This exercise uses calculated data for 10 crystals of three elements. The table gives basal-plane product of resistivity and mean free path and elastic constant C44, obtained with PBEsol in VASP 6.6.1.

```
crystal,structure,basal-plane product of resistivity and mean free path (×10⁻¹⁶ Ω m²),C44 (GPa)
TlCu2Se2,I4/mmm,16.261,19.2
Y3Zn2Ag,P4/mmm,16.124,41.4
TlCu2S2,I4/mmm,15.490,16.4
In2Ni3Sb,P6/mmm,12.664,50.7
Hf2PC,P-3m1,12.615,67.5
V2AlC,R-3m,10.868,34.4
InAuPd2,P-3m1,9.872,56.9
Nb3AlRu2,P4/mmm,8.182,82.0
Co2RuSi3,P4/mmm,7.894,74.2
ZrTi2N3,I4/mmm,6.321,141.4
```

Compare any two crystals in the table. In most cases, the one with the larger basal-plane product of resistivity and mean free path has the lower elastic constant C44. An exception to the trend: In2Ni3Sb has a larger basal-plane product of resistivity and mean free path than V2AlC (12.664 ×10⁻¹⁶ Ω m² against 10.868 ×10⁻¹⁶ Ω m²), but a higher elastic constant C44 (50.7 GPa against 34.4 GPa). Look at the column for the basal-plane product of resistivity and mean free path. Its largest entry, 16.261 ×10⁻¹⁶ Ω m², is that of TlCu2Se2. Its smallest entry, 6.321 ×10⁻¹⁶ Ω m², is that of ZrTi2N3.